## Calculated refractive index and band gap of crystals of space group P-3m1

Listed are 7 crystals of space group P-3m1 with their refractive index and band gap, each calculated with PBEsol in VASP 6.6.1. As is usual for PBEsol, the calculated band gaps tend to be smaller than measured ones.

```
crystal   long-wavelength refractive index  band gap (eV)
KAu3Se2                                2.9            0.8
SrMg2Sb2                               3.2            0.9
K2AgCl3                                1.7            2.7
ZnCd2F6                                1.7            2.7
Na2CuBr3                               2.0            1.4
Al2InN3                                2.6            2.5
Mg2ZnS3                                2.6            1.5
```

The refractive index and the band gap tend to move in opposite directions across the table. An exception is Al2InN3: its refractive index is higher than that of Na2CuBr3 (2.6 against 2.0), yet its band gap is larger (2.5 eV against 1.4 eV).